For 12 crystals that contain gallium, the estimated Vickers hardness and longitudinal speed of sound were calculated with PBEsol, using VASP, and are given in the following table.

```
crystal,estimated Vickers hardness (GPa),longitudinal speed of sound (km/s)
Al5GaN6 (R3),17.72,9.73
GaAlN2 (Pmn2_1),17.14,8.56
Al3GaP4 (P-43m),7.16,7.32
AlGaInN3 (Imm2),12.86,7.08
Ga4InAs2P3 (Cm),6.62,5.26
Ga2In3P5 (I-4m2),5.79,5.20
Al3GaSbAs3 (Amm2),5.38,5.15
Al3GaSb2As2 (R3m),4.80,4.84
GaInAsP (R3m),5.51,4.81
Al3GaSb4 (P-4m2),4.44,4.52
GaIn4As5 (I-4),4.35,4.17
GaIn3Sb4 (Amm2),3.24,3.59
```

Of all crystals listed, Al5GaN6 has the highest estimated Vickers hardness (17.72 GPa) and GaIn3Sb4 the lowest (3.24 GPa). The longitudinal speed of sound and the estimated Vickers hardness tend to rise together across the table. A counterexample is provided by Al3GaP4 and AlGaInN3. The longitudinal speed of sound is 7.32 km/s for Al3GaP4 and 7.08 km/s for AlGaInN3, so that of Al3GaP4 is higher. The estimated Vickers hardness is 7.16 GPa for Al3GaP4 and 12.86 GPa for AlGaInN3, so that of Al3GaP4 is lower. Averaged over the 3 crystals that contain nitrogen, the estimated Vickers hardness is 15.91 GPa, compared with 5.25 GPa for the others.